Results for gallium-doped crystals: maximum gap near the Fermi level and substitution energy

This table collects calculated maximum gap near the Fermi level and substitution energy for 9 gallium-doped crystals. The calculations used r2SCAN+D3(BJ) and were carried out in the unnamed code.

```
crystal    crystal structure                      defect  max. gap near the Fermi level (eV)  substitution energy (eV)
NaAlO2                  R-3m  Ga-doped, cell of 64 atoms                               5.882                     3.099
Cd2SiGeO6                 R3  Ga-doped, cell of 40 atoms                               2.610                     4.610
MgSnO2                    Pm  Ga-doped, cell of 24 atoms                               1.907                     3.504
CdSiP2                 I-42d  Ga-doped, cell of 32 atoms                               1.548                     0.767
Si2SnC3                   Cm  Ga-doped, cell of 24 atoms                               1.299                     1.955
InSe                P6_3/mmc  Ga-doped, cell of 32 atoms                               0.916                     0.100
HfSn3SeS7                R3m  Ga-doped, cell of 48 atoms                               0.875                     0.888
ZnIn2S4               P6_3mc  Ga-doped, cell of 42 atoms                               0.357                     0.181
Sb2Te3                  R-3m  Ga-doped, cell of 35 atoms                               0.239                    -0.065
```

Ga-doped Cd2SiGeO6 shows the highest substitution energy in the table (4.610 eV). The lowest substitution energy belongs to Ga-doped Sb2Te3 (-0.065 eV). Ranked by substitution energy, the crystals largely follow the same ranking in maximum gap near the Fermi level, but the match is not exact.

The tendency does not hold for Ga-doped Cd2SiGeO6 and Ga-doped NaAlO2. Although Ga-doped Cd2SiGeO6 has a higher substitution energy (4.610 eV against 3.099 eV), its maximum gap near the Fermi level is smaller (2.610 eV against 5.882 eV). A mean substitution energy of 3.738 eV is found for the 3 crystals that contain oxygen. The other crystals average 0.638 eV.

The energies refer to neutral defects and to exchange of atoms with the pure elements.